## Point defects in crystals that contain tin: calculated outward shift of the neighbours and maximum shift of a host atom

This entry collects outward shift of the neighbours and maximum shift of a host atom for 9 point defects in crystals that contain tin. The values come from SevenNet-l3i5 calculations carried out in SevenNet.

```
crystal     crystal structure                                      defect  mean outward shift of neighbours (Å)  max. shift of a host atom (Å)
HfSnO4                 I4_1md         Hf-on-Sn antisite, cell of 24 atoms                                  0.00                           0.02
CdPt2Sn                 P-6m2                Sn vacancy, cell of 31 atoms                                  0.11                           0.12
SnBiSbTe4                   –         Sb vacancy, sheet, cell of 27 atoms                                 -0.06                           0.19
ZnSnS3                    R3c                Zn vacancy, cell of 29 atoms                                  0.02                           0.22
CuAuSnBi                 P3m1                Au vacancy, cell of 35 atoms                                 -0.06                           0.30
SiGe3Sn2N8                 C2   N vacancy (site 2 of 4), cell of 27 atoms                                 -0.15                           0.35
Si7Sn                     R3m                Sn vacancy, cell of 31 atoms                                 -0.41                           0.56
Cu2AuSn                  Amm2  Sn vacancy (site 2 of 2), cell of 31 atoms                                 -0.28                           1.74
Si5Sn                    P3m1  Si vacancy (site 4 of 5), cell of 23 atoms                                 -0.55                           1.89
```

The largest outward shift of the neighbours here belongs to the Sn vacancy in CdPt2Sn (0.11 Å), and the smallest to the Si vacancy in Si5Sn (-0.55 Å). The maximum shift of a host atom and the outward shift of the neighbours tend to move in opposite directions across the table. The tendency does not hold for the Sn vacancy in CdPt2Sn and the Hf-on-Sn antisite in HfSnO4. Although the Sn vacancy in CdPt2Sn has a larger outward shift of the neighbours (0.11 Å, against 0.00 Å for the Hf-on-Sn antisite in HfSnO4), its maximum shift of a host atom of 0.12 Å is larger than the 0.02 Å of the Hf-on-Sn antisite in HfSnO4. The 3 crystals that contain silicon have a mean outward shift of the neighbours of -0.37 Å. For the remainder the mean is -0.05 Å.